Quantum ESPRESSO calculations with PBEsol give the lattice parameter a and density of the 9 crystals of space group C222 that contain nitrogen listed here.

| crystal | a (Å) | density (g/cm³) |
|---|---|---|
| Cs3Zr3CuAu2N6 | 5.496 | 6.52 |
| Ti8CN3 | 5.840 | 4.84 |
| Ti8C3N | 5.916 | 4.66 |
| Li2Ta3NbIn2N8 | 6.172 | 9.76 |
| Ta4W4SiCN4 | 6.190 | 14.98 |
| Ta4Nb4SiCN4 | 6.304 | 11.08 |
| Y2Sc5AlN8 | 6.441 | 4.80 |
| Y2Sc5GaN8 | 6.461 | 5.12 |
| Y2Sc5InN8 | 6.512 | 5.38 |

The lattice parameter a is largest for Y2Sc5InN8, at 6.512 Å, and smallest for Cs3Zr3CuAu2N6, at 5.496 Å. No clear trend links the lattice parameter a to the density for these crystals. Li2Ta3NbIn2N8 and Ta4W4SiCN4 have nearly the same lattice parameter a (6.172 Å and 6.190 Å) but clearly different densities (9.76 g/cm³ and 14.98 g/cm³).